The mean nearest-neighbour distance and minimum direct gap of the 12 films that contain rubidium in the following table are calculated values, obtained with PBE as implemented in GPAW.

```
crystal	crystal structure	film	mean nearest-neighbour distance (Å)	minimum direct gap (eV)
Rb3Bi(0001)	P6_3/mmc	5.8 Å	3.8681	0.294
RbI(001)	–	8 Å, Rb at the surface	3.6621	3.815
Cs2RbKI4(11-20)	–	11 Å, K at the surface	3.6071	3.429
Rb2KI3(001)	–	11 Å, Rb at the surface	3.5937	3.921
CsRbI2(11-20)	R-3m	5.4 Å	3.5913	3.714
Rb2Se(111)	antifluorite	4.6 Å	3.5125	1.812
RbKAu2(110)	Heusler	14.5 Å	3.5002	0.574
CsRbLu2Se4(010)	C2/m	10.4 Å	2.9410	1.826
CsRbClF(110)	P4mm	12.6 Å	2.8614	4.630
CsRbGa2S4(100)	C2	17.7 Å	2.5962	2.589
Rb2PtC2(11-20)	P-3m1	11.0 Å	2.1039	0.866
RbClO3(11-20)	R3m	12.1 Å	1.8124	5.311
```

Within this set, knowing the mean nearest-neighbour distance of a crystal says little about its minimum direct gap. The mean nearest-neighbour distance ranges from 1.8124 Å for RbClO3(11-20) up to 3.8681 Å for Rb3Bi(0001).